## Computed values for crystals of space group Pm-3m that contain tellurium: density, mean nearest-neighbour distance and band gap

Below, 15 crystals of space group Pm-3m that contain tellurium are compared by their density, mean nearest-neighbour distance and band gap, each calculated with PBEsol as implemented in Quantum ESPRESSO 7.5.

```
crystal   density (g/cm³)  mean nearest-neighbour distance (Å)  band gap (eV)
Sn4TeSe3              6.4                               3.0118          0.000
Ba4Te3S               5.0                               3.4126          1.503
Cs3TeH                4.5                               3.1260          2.155
Ca4Te3Se              4.3                               3.0996          1.417
Ca4TeSe3              4.1                               2.9940          1.690
Li3TaTe4              5.9                               2.9181          0.000
Sr4Te3Se              4.9                               3.2580          1.621
Ba3SrTe4              5.2                               3.4376          1.442
Te3Se5                6.4                               2.9290          0.000
Ba4Te3Se              5.2                               3.4315          1.492
Li3VTe4               4.7                               2.9467          0.000
BaSr3Te4              5.0                               3.3527          1.482
Sn4Te3Se              6.5                               3.0962          0.000
K3TeF                 3.1                               2.8227          2.472
TeSe7                 6.2                               2.8367          0.000
```

For the series Ca4Te3Se 1.417 eV, Sr4Te3Se 1.621 eV, Ba4Te3Se 1.492 eV, where only one element changes down a group, the band gap does not move consistently in either direction. The band gap and the density tend to run counter to each other, with a larger band gap generally accompanied by a lower density. Ba3SrTe4 does not fit this tendency: its band gap is larger than that of Li3VTe4 (1.442 eV against 0.000 eV), yet its density is higher (5.2 g/cm³ against 4.7 g/cm³).